# Crystals of space group Pnma: calculated minimum direct gaps

For 9 crystals of space group Pnma, the table gives the minimum direct gaps as we calculate them with HSE06, using VASP. The crystal structures come from an earlier relaxation with PBE. The formula alone gives the mean atomic mass, so this column is not a calculated result.

```
crystal  minimum direct gap (eV)  mean atomic mass (u)
BiSeI                       2.27                138.28
P2Te3                       0.94                 88.95
ZrPbS3                      2.16                 78.92
BiF3                        5.96                 66.49
Sc2Se3                      0.97                 65.37
VCdAgO4                     3.53                 47.89
ScGaO3                      5.74                 32.54
Li2HIO                      5.45                 31.56
CsAlH4                      6.22                 27.32
```

Of all entries, CsAlH4 shows the largest minimum direct gap (6.22 eV) and P2Te3 the smallest minimum direct gap (0.94 eV). As a tendency, the table pairs a larger minimum direct gap with a lower mean atomic mass. BiSeI and Sc2Se3 go against this tendency. The minimum direct gap of BiSeI is larger (2.27 eV against 0.97 eV), yet its mean atomic mass is higher (138.28 u against 65.37 u).